# Calculated maximum atomic spin moment and maximum gap near the Fermi level of point defects in crystals that contain oxygen

The table below lists the maximum atomic spin moment and maximum gap near the Fermi level of 12 point defects in crystals that contain oxygen, as calculated with revPBE in GPAW 26.7.0. Structural relaxation was carried out in advance with PBEsol, not with the method used for the values reported here.

<table>
<tr><th>crystal</th><th>crystal structure</th><th>defect</th><th>max. spin moment of an atom (μB)</th><th>max. gap near the Fermi level (eV)</th></tr>
<tr><td>MgTiB2O6</td><td>R-3</td><td>25% Cu</td><td>0.628</td><td>1.588</td></tr>
<tr><td>ZnHgSeSO8</td><td>Pm</td><td>F-doped, cell of 24 atoms</td><td>0.137</td><td>1.668</td></tr>
<tr><td>HfSO</td><td>P2_13</td><td>As-doped, cell of 24 atoms</td><td>0.236</td><td>1.785</td></tr>
<tr><td>MgZn2O3</td><td>P31m</td><td>Zn vacancy (site 2 of 2), cell of 35 atoms</td><td>0.177</td><td>1.849</td></tr>
<tr><td>In2SiGeO7</td><td>Cm</td><td>In vacancy, cell of 32 atoms</td><td>0.348</td><td>2.260</td></tr>
<tr><td>YTaO4</td><td>P2/c</td><td>Ta interstitial, cell of 25 atoms</td><td>0.346</td><td>2.507</td></tr>
<tr><td>Zr3HfO8</td><td>Pmm2</td><td>Nb-doped, cell of 24 atoms</td><td>0.717</td><td>3.246</td></tr>
<tr><td>ZrHfO4</td><td>P2_1/m</td><td>Hf vacancy, cell of 23 atoms</td><td>0.416</td><td>3.265</td></tr>
<tr><td>HfSiO4</td><td>I4_1/amd</td><td>Nb-doped, cell of 36 atoms</td><td>0.755</td><td>3.291</td></tr>
<tr><td>ZrHfGe2O8</td><td>I-4</td><td>Ge vacancy (site 1 of 2), cell of 23 atoms</td><td>0.434</td><td>3.297</td></tr>
<tr><td>Na3VO4</td><td>I-42m</td><td>Hf-doped, +2.4% biaxial strain in the (001) plane, cell of 32 atoms</td><td>0.116</td><td>3.808</td></tr>
<tr><td>SiO2</td><td>P1</td><td>Ga-doped, cell of 24 atoms</td><td>0.132</td><td>5.436</td></tr>
</table>

At 5.436 eV, the maximum gap near the Fermi level of Ga-doped SiO2 is the largest in this set. That of MgTiB2O6 with 25% Cu, at 1.588 eV, is the smallest. The values of maximum atomic spin moment do not follow those of maximum gap near the Fermi level in any recognizable pattern here. The 3 crystals that contain silicon have a mean maximum gap near the Fermi level of 3.662 eV, compared with 2.557 eV for the remaining crystals.